Calculated formation energy, mean nearest-neighbour distance and density of crystals of space group P6_3/mmc that contain silicon

The following table holds the formation energy, mean nearest-neighbour distance and density of 8 crystals of space group P6_3/mmc that contain silicon. All values come from calculations with PET-OMAD-S in UPET.

<table>
<tr><th>crystal</th><th>formation energy (eV/atom)</th><th>mean nearest-neighbour distance (Å)</th><th>density (g/cm³)</th></tr>
<tr><td>Ti3SiB2</td><td>-0.46</td><td>2.28</td><td>4.186</td></tr>
<tr><td>InSiB</td><td>0.32</td><td>2.39</td><td>4.985</td></tr>
<tr><td>AgSiB</td><td>0.41</td><td>2.27</td><td>5.852</td></tr>
<tr><td>LaSiGe</td><td>-0.64</td><td>2.71</td><td>6.029</td></tr>
<tr><td>Mg2PtSi</td><td>-0.64</td><td>2.64</td><td>6.747</td></tr>
<tr><td>Nb2SiAs</td><td>-0.51</td><td>2.54</td><td>6.977</td></tr>
<tr><td>ScHfSi</td><td>-0.57</td><td>2.75</td><td>7.747</td></tr>
<tr><td>OsSi</td><td>0.47</td><td>2.34</td><td>10.592</td></tr>
</table>

The largest value of the mean nearest-neighbour distance belongs to ScHfSi (2.75 Å) and the smallest to AgSiB (2.27 Å). Sorting by formation energy, we find that the mean nearest-neighbour distance mostly falls as the formation energy rises. ScHfSi departs from this tendency. Its formation energy is higher than that of Mg2PtSi (-0.57 eV/atom against -0.64 eV/atom), but its mean nearest-neighbour distance is larger (2.75 Å against 2.64 Å).